Here are 15 point defects in crystals that contain phosphorus with their change in volume per atom and distance to the site's neighbours. The values were calculated with MACE-MPA-0, using MACE.

```json
[
  {"crystal": "CdSnP2", "crystal structure": "R3m", "defect": "7.14% Te", "change in volume (%)": 2.4, "mean distance to neighbours (Å)": 2.83},
  {"crystal": "KCrP2S7", "crystal structure": "C2", "defect": "7.14% As", "change in volume (%)": 0.8, "mean distance to neighbours (Å)": 2.24},
  {"crystal": "AlGaInSb2P", "crystal structure": "C222_1", "defect": "Si-doped, cell of 24 atoms", "change in volume (%)": -0.5, "mean distance to neighbours (Å)": 2.62},
  {"crystal": "LaCo2P2", "crystal structure": "I4/mmm", "defect": "10% Cl", "change in volume (%)": 0.6, "mean distance to neighbours (Å)": 2.36},
  {"crystal": "LiZnP", "crystal structure": "half-Heusler", "defect": "25% Ga", "change in volume (%)": 0.7, "mean distance to neighbours (Å)": 2.49},
  {"crystal": "Y3BePS4", "crystal structure": "P-43m", "defect": "Si-doped, cell of 36 atoms", "change in volume (%)": 0.3, "mean distance to neighbours (Å)": 3.03},
  {"crystal": "Al3GaB2P6", "crystal structure": "Cm", "defect": "Ni-doped, cell of 36 atoms", "change in volume (%)": -2.0, "mean distance to neighbours (Å)": 2.18},
  {"crystal": "GaB5As3P3", "crystal structure": "P3m1", "defect": "Ge-doped, cell of 36 atoms", "change in volume (%)": 0.1, "mean distance to neighbours (Å)": 2.28},
  {"crystal": "Al5GaAs2P4", "crystal structure": "Cm", "defect": "12.5% C", "change in volume (%)": -3.6, "mean distance to neighbours (Å)": 2.03},
  {"crystal": "MgSnAsP", "crystal structure": "I2_12_12_1", "defect": "Ge-doped, cell of 32 atoms", "change in volume (%)": 0.4, "mean distance to neighbours (Å)": 2.64},
  {"crystal": "Al3P2N", "crystal structure": "P3m1", "defect": "O-doped, cell of 24 atoms", "change in volume (%)": 6.0, "mean distance to neighbours (Å)": 1.78},
  {"crystal": "ScRuP", "crystal structure": "P-62m", "defect": "16.7% Hf", "change in volume (%)": -0.2, "mean distance to neighbours (Å)": 2.82},
  {"crystal": "Al6GaAs2P5", "crystal structure": "R3m", "defect": "Si-doped, cell of 42 atoms", "change in volume (%)": 0.2, "mean distance to neighbours (Å)": 2.42},
  {"crystal": "Al2Ga4P5N", "crystal structure": "C2", "defect": "25% Ge", "change in volume (%)": -0.3, "mean distance to neighbours (Å)": 2.29},
  {"crystal": "CeOs4P12", "crystal structure": "Im-3", "defect": "Si-doped, cell of 34 atoms", "change in volume (%)": 0.4, "mean distance to neighbours (Å)": 2.38}
]
```

O-doped Al3P2N has the largest change in volume per atom in the table, at 6.0 %. The smallest change in volume per atom belongs to Al5GaAs2P4 with 12.5% C, at -3.6 %. If you sort the crystals by distance to the site's neighbours, the change in volume per atom jumps around without any clear trend. The 6 crystals that contain gallium have a mean change in volume per atom of -1.0 %, the others one of 1.3 %.